Survey of band gap and formation energy across crystals of space group P2/m that contain hydrogen

Listed below are the band gap and formation energy of 11 crystals of space group P2/m that contain hydrogen, as obtained from calculations at the PBEsol level with VASP. Unlike the other columns, the mean atomic mass is not a result of the calculations but is obtained from the formula of each crystal. Band gaps calculated with PBEsol are usually smaller than measured ones. These calculations do not indicate whether each crystal can be produced. Some of the crystals considered exist only on paper.

```
crystal,band gap (eV),mean atomic mass (u),formation energy (eV/atom)
La4H2N3F,0.9,61.87,-1.5848
NaMgHI2,2.3,60.42,-0.8898
La4H3N3,1.1,60.07,-1.1020
MgAgHBr2,2.2,58.60,-0.5982
CsEuGa4H4,0.0,56.78,-0.2814
CsYGa4H4,0.0,50.47,-0.2619
CsSrGa4H4,0.0,50.35,-0.2762
MgCuHBr2,1.4,49.73,-0.5130
NaMgHBr2,3.5,41.62,-1.1416
LiMgHBr2,3.6,38.41,-1.1089
NaMgHCl2,4.0,23.84,-1.2975
```

For most pairs of crystals in the table, the one with the larger band gap has the lower formation energy. One departure from the trend concerns NaMgHI2 and La4H2N3F. With 2.3 eV against 0.9 eV, NaMgHI2 has the larger band gap, but its formation energy (-0.8898 eV/atom) is higher than that of La4H2N3F (-1.5848 eV/atom). Along the series NaMgHCl2 4.0 eV, NaMgHBr2 3.5 eV, NaMgHI2 2.3 eV, in which one element moves down a group of the periodic table, the band gap falls at each step.